For 9 films that contain iridium, work function, density of states near the Fermi level and surface energy were computed. The method was PBEsol, and the program was VASP 6.6.1. The table shows the results.

| crystal | crystal structure | film | work function (eV) | DOS within 0.2 eV of the Fermi level (states/eV per atom) | surface energy (J/m²) |
|---|---|---|---|---|---|
| IrS2(001) | Pa-3 | 11.3 Å | 5.10 | 0.35 | 0.709 |
| NiIr2Si6(100) | I4/mmm | 5.9 Å | 4.89 | 0.37 | 1.575 |
| IrWO4(100) | Cmmm | 13.1 Å | 5.67 | 0.49 | 1.804 |
| Ir2RuSi6(100) | I4/mmm | 3.9 Å | 4.76 | 0.52 | 1.380 |
| NiIrSi2(110) | Pmm2 | 4.5 Å | 5.11 | 0.55 | 1.405 |
| TiIrO4(010) | P2_1/c | 6.9 Å | 6.57 | 0.58 | 1.600 |
| Ir3RuO8(100) | Cmmm | 9.5 Å | 5.91 | 0.62 | 1.614 |
| IrRe3(100) | I4/mmm | 7.7 Å | 4.99 | 1.02 | 3.931 |
| Ni2Ir3(100) | C2/m | 3.8 Å | 5.38 | 1.80 | 2.984 |

Ni2Ir3(100) has the highest density of states near the Fermi level in the table, 1.80 states/eV per atom. The lowest density of states near the Fermi level belongs to IrS2(001), with 0.35 states/eV per atom. Where the surface energy is higher, the density of states near the Fermi level is mostly higher too. NiIr2Si6(100) does not follow this. Its surface energy is higher than that of Ir2RuSi6(100), 1.575 J/m² against 1.380 J/m². Yet its density of states near the Fermi level is lower: 0.37 states/eV per atom against 0.52 states/eV per atom.